## Sheets that contain selenium: ionisation energy and band gap

Using VASP with r2SCAN+rVV10, ionisation energy and band gap were computed for 7 sheets that contain selenium, and these values make up the table below. All geometries come from an earlier relaxation with rVV10.

\begin{tabular}{lrrr}
\hline
crystal & form & ionisation energy (eV) & band gap (eV) \\
\hline
PbAs2Te2Se2 & single layer & 5.253 & 0.811 \\
GeSe & 2 layers & 4.905 & 1.288 \\
PtGeSe2S2 & 2 layers & 6.002 & 1.062 \\
HfIn2Se3 & 2 layers & 4.191 & 0.483 \\
GeSnSb4Se8 & 2 layers & 5.337 & 0.393 \\
GaAsP2Se6 & 2 layers & 5.246 & 0.866 \\
WSe2 & 3 layers & 5.142 & 1.269 \\
\hline
\end{tabular}

No clear connection between ionisation energy and band gap can be read from these values. At the top of the range stands GeSe, with a band gap of 1.288 eV. At the bottom stands GeSnSb4Se8, with 0.393 eV.